Volume per atom and density for a set of crystals that contain cobalt

We calculated the volume per atom and density for 9 crystals that contain cobalt and collected the results in the table below. The method was MACE-MPA-0, and the program was MACE. Note for beginners: the mean atomic mass was obtained from the chemical formula alone, not from the calculations.

```
crystal      structure  volume per atom (Å³)  mean atomic mass (u)  density (g/cm³)
CoPt              Pmma                  13.5                 127.0            15.65
Nb3Co3Ru5Mo       Pmm2                  14.3                  88.1            10.24
Co2Ni2CuPd        P3m1                  12.0                  67.5             9.31
In2Co             Fddd                  18.4                  96.2             8.67
Co3Pd2RuSi3       Amm2                  12.3                  63.9             8.59
Fe2CoNi           Pmmm                  11.5                  57.3             8.29
Mn3GaCo4          Cmmm                  11.9                  58.8             8.19
CoAs3             Im-3                  17.7                  70.9             6.64
Co2Pd3Si10      I4/mmm                  14.9                  47.9             5.32
```

The density was highest for CoPt at 15.65 g/cm³ and lowest for Co2Pd3Si10 at 5.32 g/cm³. As a rule, a higher mean atomic mass went along with a higher density in this table. The rule was a tendency, and it had exceptions. Not all crystals followed this. Compared with Co3Pd2RuSi3, CoAs3 had a higher mean atomic mass, 70.9 u against 63.9 u, and still a lower density, 6.64 g/cm³ against 8.59 g/cm³. Each atom in CoAs3 took up 17.7 Å³, while each atom in Co3Pd2RuSi3 took up 12.3 Å³. This difference in volume was why CoAs3 was the less dense crystal, even with its heavier atoms, because density is the mean atomic mass over the volume per atom.